**Crystals that contain cobalt, calculated density, volume per atom, formation energy and density of states near the Fermi level**

The following density, volume per atom, formation energy and density of states near the Fermi level values were obtained from VASP 6.6.1 calculations with PBEsol. The set comprised 11 crystals that contain cobalt.

```json
[
  {"crystal": "CoCuAgMo", "structure": "F-43m", "density (g/cm³)": 10.2, "volume per atom (Å³)": 13.2, "formation energy (eV/atom)": 0.4048, "DOS within 0.2 eV of the Fermi level (states/eV per atom)": 1.1},
  {"crystal": "Co3Pb2", "structure": "R-3m", "density (g/cm³)": 12.2, "volume per atom (Å³)": 16.1, "formation energy (eV/atom)": 0.3193, "DOS within 0.2 eV of the Fermi level (states/eV per atom)": 1.3},
  {"crystal": "CoNiPd", "structure": "P-3m1", "density (g/cm³)": 10.3, "volume per atom (Å³)": 12.0, "formation energy (eV/atom)": 0.0987, "DOS within 0.2 eV of the Fermi level (states/eV per atom)": 1.2},
  {"crystal": "Co2Pd", "structure": "P-3m1", "density (g/cm³)": 10.4, "volume per atom (Å³)": 12.0, "formation energy (eV/atom)": 0.0863, "DOS within 0.2 eV of the Fermi level (states/eV per atom)": 0.8},
  {"crystal": "CoMo2", "structure": "I4/mcm", "density (g/cm³)": 10.2, "volume per atom (Å³)": 13.6, "formation energy (eV/atom)": -0.0023, "DOS within 0.2 eV of the Fermi level (states/eV per atom)": 1.1},
  {"crystal": "MnFeCo2Ni4", "structure": "P-4m2", "density (g/cm³)": 9.0, "volume per atom (Å³)": 10.6, "formation energy (eV/atom)": -0.0357, "DOS within 0.2 eV of the Fermi level (states/eV per atom)": 1.0},
  {"crystal": "Mn3Al2Co3", "structure": "P-4m2", "density (g/cm³)": 7.2, "volume per atom (Å³)": 11.5, "formation energy (eV/atom)": -0.1277, "DOS within 0.2 eV of the Fermi level (states/eV per atom)": 1.2},
  {"crystal": "CoNiB2", "structure": "C2/m", "density (g/cm³)": 7.5, "volume per atom (Å³)": 7.7, "formation energy (eV/atom)": -0.3795, "DOS within 0.2 eV of the Fermi level (states/eV per atom)": 0.5},
  {"crystal": "CoNi2Pt3Si3", "structure": "P3m1", "density (g/cm³)": 11.2, "volume per atom (Å³)": 13.9, "formation energy (eV/atom)": -0.3830, "DOS within 0.2 eV of the Fermi level (states/eV per atom)": 0.5},
  {"crystal": "Co3IrSi3Ge", "structure": "Pm", "density (g/cm³)": 8.9, "volume per atom (Å³)": 12.3, "formation energy (eV/atom)": -0.5511, "DOS within 0.2 eV of the Fermi level (states/eV per atom)": 0.5},
  {"crystal": "Al4CoNiIr2", "structure": "I4mm", "density (g/cm³)": 10.0, "volume per atom (Å³)": 12.6, "formation energy (eV/atom)": -0.7789, "DOS within 0.2 eV of the Fermi level (states/eV per atom)": 0.4}
]
```

The largest volume per atom in the table belonged to Co3Pb2, at 16.1 Å³, and the smallest to CoNiB2, at 7.7 Å³. As a rule, where the density was higher, the volume per atom was larger too. The trend did not hold for CoNiPd compared with Al4CoNiIr2. Although CoNiPd had the higher density (10.3 g/cm³ versus 10.0 g/cm³), its volume per atom (12.0 Å³) was smaller than that of Al4CoNiIr2 (12.6 Å³). For reference, density equals mean atomic mass over volume per atom. Taking the mass in u and the volume in Å³, a factor of 1.6605 converted the result to g/cm³.